Films that contain aluminium and their calculated ionisation energy and band gap

The following table covers 13 films that contain aluminium. Their ionisation energy and band gap are not measured values but results of HSE06@PBE calculations that I carried out with GPAW. All structures had first been relaxed using PBEsol.

| crystal | crystal structure | film | ionisation energy (eV) | band gap (eV) |
|---|---|---|---|---|
| Al6SbAsP4(010) | Cm | 17.9 Å | 5.462 | 1.21 |
| AlGaSbP(11-20) | R3m | 4.1 Å | 5.708 | 2.31 |
| Al2SiO5(001) | Cmcm | 4.5 Å | 6.595 | 4.54 |
| AlBPN(11-20) | R3m | 7.9 Å | 5.618 | 1.76 |
| Al5As4P(100) | I-4 | 8.9 Å | 4.936 | 0.45 |
| AlBN2(11-20) | P3m1 | 8.6 Å | 6.004 | 3.91 |
| AlN(10-10) | – | 8 Å, Al at the surface | 6.563 | 3.83 |
| AlBiO3(11-20) | R3c | 8.0 Å | 6.577 | 3.26 |
| AlGa2P3(100) | Imm2 | 5.8 Å | 5.968 | 1.09 |
| AlGaInN3(11-20) | P3m1 | 4.9 Å | 6.040 | 1.88 |
| Al2InSbAs2(010) | Imm2 | 8.5 Å | 5.003 | 1.13 |
| Al2InAs3(11-20) | P3m1 | 6.2 Å | 5.604 | 0.95 |
| TaAlO4(100) | C2/m | 11.6 Å | 8.889 | 5.88 |

As a tendency, the ionisation energy and the band gap rise together: the crystals whose ionisation energy is higher are mostly those whose band gap is larger. Compared with AlBN2(11-20), AlBiO3(11-20) has a higher ionisation energy, 6.577 eV against 6.004 eV. Its band gap, however, is smaller: 3.26 eV for AlBiO3(11-20) and 3.91 eV for AlBN2(11-20). TaAlO4(100) has the highest ionisation energy in the table, at 8.889 eV, while Al5As4P(100) has the lowest, at 4.936 eV.